For 9 point defects in crystals that contain hafnium, the change in volume per atom, distance to the site's neighbours and density of states near the Fermi level come from calculations with PBEsol in VASP. The table collects them.

| crystal | crystal structure | defect | change in volume (%) | mean distance to neighbours (Å) | DOS within 0.4 eV of the Fermi level (states/eV per atom) |
|---|---|---|---|---|---|
| HfMoSi | Pnma | 12.5% Al | 0.82 | 2.7050 | 0.4 |
| HfTiSi4 | Amm2 | 25% Ga | 2.23 | 2.6697 | 0.3 |
| Hf6C5 | C2/m | P-doped, cell of 33 atoms | 2.41 | 2.4365 | 0.3 |
| Hf2Nb2PC2N | I4/mmm | O-doped, cell of 32 atoms | 0.60 | 2.4219 | 0.4 |
| Hf2CN | R-3m | Zr-doped, −0.5% biaxial strain in the (0001) plane, cell of 32 atoms | 0.14 | 2.2944 | 0.2 |
| Zr2HfN3 | P-3m1 | 8.33% Nb | -0.62 | 2.2896 | 0.3 |
| ZrHfCN | R3m | W-doped, cell of 28 atoms | -1.45 | 2.2603 | 0.2 |
| HfTi3C2N2 | P4/mmm | Ru-doped, cell of 32 atoms | -0.25 | 2.2040 | 0.3 |
| HfIrRu2O8 | Immm | N-doped, cell of 24 atoms | 0.58 | 1.9706 | 0.5 |

As a tendency, the change in volume per atom is larger in crystals whose distance to the site's neighbours is larger. An exception to the trend: Zr2HfN3 with 8.33% Nb has a larger distance to the site's neighbours than N-doped HfIrRu2O8 (2.2896 Å against 1.9706 Å), but a smaller change in volume per atom (-0.62 % against 0.58 %). HfMoSi with 12.5% Al and P-doped Hf6C5 also break the trend. HfMoSi with 12.5% Al has the larger distance to the site's neighbours (2.7050 Å against 2.4365 Å), but its change in volume per atom is smaller (0.82 % against 2.41 %).